The workflow computed volume per atom and formation energy for 8 crystals of space group P4mm. It used r2SCAN as the method and the unnamed code as the program. The results are collected in the following table.

```
crystal    volume per atom (Å³)  formation energy (eV/atom)
SrHg2AsP                  28.19                       -0.33
Zr2TaWN2                  14.78                       -0.54
Fe2Co3Au3                 13.84                        0.07
Al3NiAgIr                 13.81                       -0.57
K2TaNbO6                  12.83                       -2.85
Al3NiCuIr                 12.69                       -0.66
Zr2Nb2CN3                 11.57                       -1.42
V2CrWN2                   10.33                       -0.75
```

In this table, a higher formation energy tends to go with a larger volume per atom. The tendency has exceptions. Compare V2CrWN2 with K2TaNbO6. The formation energy is -0.75 eV/atom for V2CrWN2 and -2.85 eV/atom for K2TaNbO6, so it is higher for V2CrWN2. The volume per atom is 10.33 Å³ for V2CrWN2 and 12.83 Å³ for K2TaNbO6, which is smaller for V2CrWN2. The volume per atom ranges from 10.33 Å³ for V2CrWN2 to 28.19 Å³ for SrHg2AsP.